# Films that contain iridium: calculated density of states near the Fermi level and work function

The density of states near the Fermi level and work function of 11 films that contain iridium are listed in the table below. All values were calculated at the LDA level with SIESTA 5.4.2. All calculations were performed on geometries previously relaxed with PBEsol.

```
crystal             crystal structure                     film  DOS within 0.2 eV of the Fermi level (states/eV per atom)  work function (eV)
Zr2Ir(101)                     I4/mcm                   10.6 Å                                                       1.14                3.49
LiGa2Ir(110)                  Heusler                    4.3 Å                                                       0.39                3.81
TiIrSi(010)                      Pnma                    7.7 Å                                                       0.78                4.60
IrRu(11-20)                   WC type                    8.1 Å                                                       1.53                4.71
Al3Ga3Cu3Ir(11-20)                  –   8 Å, Ga at the surface                                                       0.27                4.78
PtIrSiGe(010)                  P2_1/m                    5.4 Å                                                       0.48                4.82
VRh5Ir3(100)                        –   8 Å, Ir at the surface                                                       1.22                4.82
IrRuSi4(11-20)                   R-3m                    5.7 Å                                                       0.50                4.91
CoNiIrSi6(11-20)                 P3m1                    7.7 Å                                                       0.36                4.97
NiIrSi2(110)                     Pmm2                    8.9 Å                                                       0.32                5.06
Co4Pd2Ir(100)                       –  10 Å, Ir at the surface                                                       1.20                5.08
```

The density of states near the Fermi level does not vary in any systematic way with the work function for these crystals. The 5 crystals that contain silicon have a mean density of states near the Fermi level of 0.49 states/eV per atom, compared with 0.96 states/eV per atom for the others.